## Films that contain silicon: calculated band gap and ionisation energy

For 7 films that contain silicon I calculated the band gap and ionisation energy with PBEsol in VASP 6.6.1. The results are in the table that follows.

```
crystal          crystal structure                    film  band gap (eV)  ionisation energy (eV)
SiGe2Sn(10-10)              P6_3mc         7.1 Å, H-capped            0.7                   4.491
SiGe(0001)                P6_3/mmc         6.4 Å, H-capped            1.4                   4.743
TiPdSi2(010)                Pmc2_1                   4.8 Å            0.2                   4.752
SiSn(100)                     Ama2         6.3 Å, H-capped            1.3                   4.764
Si6As2N4O3(010)                  –  8 Å, As at the surface            0.8                   4.914
Si3Sn(100)                    Pmma         4.0 Å, H-capped            1.8                   5.032
SiO2(0001)                  P3_221                  10.9 Å            3.7                   8.381
```

Crystals with a larger band gap tend to have a higher ionisation energy as well, though not in every case. One exception is SiGe(0001): its band gap is larger than that of Si6As2N4O3(010) (1.4 eV against 0.8 eV), yet its ionisation energy is lower (4.743 eV against 4.914 eV). I find the largest band gap for SiO2(0001), 3.7 eV, and the smallest band gap for TiPdSi2(010), 0.2 eV.